### Table of computed distance to the site's neighbours and change in volume per atom for germanium-doped crystals

For 12 germanium-doped crystals, the distance to the site's neighbours and change in volume per atom given here were obtained from calculations with PET-OMAD-S, performed in UPET.

```json
[
  {"crystal": "Si3N4", "crystal structure": "P6_3/m", "defect": "Ge-doped, cell of 28 atoms", "mean distance to neighbours (Å)": 1.823, "change in volume (%)": 1.38},
  {"crystal": "Ga2InBi2Sb", "crystal structure": "P3m1", "defect": "Ge-doped, cell of 24 atoms", "mean distance to neighbours (Å)": 2.799, "change in volume (%)": 0.65},
  {"crystal": "NbN", "crystal structure": "WC type", "defect": "Ge-doped, cell of 36 atoms", "mean distance to neighbours (Å)": 2.336, "change in volume (%)": 0.36},
  {"crystal": "AlGa3P4", "crystal structure": "P-42m", "defect": "Ge-doped, +2.4% biaxial strain in the (001) plane, cell of 32 atoms", "mean distance to neighbours (Å)": 2.410, "change in volume (%)": 0.57},
  {"crystal": "Ga4AsP3", "crystal structure": "P-43m", "defect": "Ge-doped, cell of 32 atoms", "mean distance to neighbours (Å)": 2.383, "change in volume (%)": 0.19},
  {"crystal": "Al2In", "crystal structure": "CdI2 type", "defect": "Ge-doped, cell of 27 atoms", "mean distance to neighbours (Å)": 3.034, "change in volume (%)": 0.63},
  {"crystal": "GaPd5As", "crystal structure": "P4/mmm", "defect": "Ge-doped, cell of 28 atoms", "mean distance to neighbours (Å)": 2.750, "change in volume (%)": 0.12},
  {"crystal": "TaNbCN", "crystal structure": "Pmm2", "defect": "Ge-doped, cell of 32 atoms", "mean distance to neighbours (Å)": 2.408, "change in volume (%)": 3.68},
  {"crystal": "Li15Si4", "crystal structure": "I-43d", "defect": "Ge-doped, cell of 38 atoms", "mean distance to neighbours (Å)": 2.743, "change in volume (%)": 0.25},
  {"crystal": "NiPt4Mo2Si5", "crystal structure": "Pm", "defect": "Ge-doped, cell of 24 atoms", "mean distance to neighbours (Å)": 2.601, "change in volume (%)": 0.59},
  {"crystal": "LaIr2As2", "crystal structure": "P4/nmm", "defect": "Ge-doped, cell of 30 atoms", "mean distance to neighbours (Å)": 2.530, "change in volume (%)": 0.04},
  {"crystal": "ZnTe", "crystal structure": "wurtzite", "defect": "Ge-doped, cell of 36 atoms", "mean distance to neighbours (Å)": 2.423, "change in volume (%)": -1.03}
]
```

The largest distance to the site's neighbours in the table belongs to Ge-doped Al2In, with 3.034 Å. The smallest distance to the site's neighbours is that of Ge-doped Si3N4, with 1.823 Å. The values given here reveal no systematic dependence of the distance to the site's neighbours on the change in volume per atom. The 3 crystals that contain nitrogen have a mean distance to the site's neighbours of 2.189 Å, while the remaining crystals have a mean of 2.630 Å.